Table of band gaps for crystals that contain sulfur

For 11 crystals that contain sulfur, the table gives the band gaps as calculated with r2SCAN. The calculations were run in GPAW 26.7.0. The calculations start from structures that were relaxed earlier with HSE06+D3. No calculation is involved in the mean atomic mass, which is obtained from the formula.

| crystal | structure | mean atomic mass (u) | band gap (eV) |
|---|---|---|---|
| CS2 | Cmce | 25 | 3.583 |
| AlS | P6_3/mmc | 30 | 2.006 |
| SiS2 | CdI2 type | 31 | 1.741 |
| ZrS3 | P2_1/m | 47 | 1.444 |
| GaS | P6_3/mmc | 51 | 2.071 |
| GaS | R-3m | 51 | 2.136 |
| ZrS2 | CdI2 type | 52 | 1.303 |
| MoS2 | P6_3/mmc | 53 | 1.073 |
| Ga2SeS | Cm | 63 | 1.582 |
| PdPt3S8 | R-3m | 79 | 0.693 |
| PtS2 | CdI2 type | 86 | 0.822 |

Looking at the band gap column, CS2 comes out on top with 3.583 eV and PdPt3S8 at the bottom with 0.693 eV. Across most of the table, the crystals with a higher mean atomic mass are the ones with a smaller band gap. One exception is GaS (R-3m) compared with SiS2: its mean atomic mass is higher, 51 u against 31 u, but its band gap of 2.136 eV is larger than the 1.741 eV of SiS2.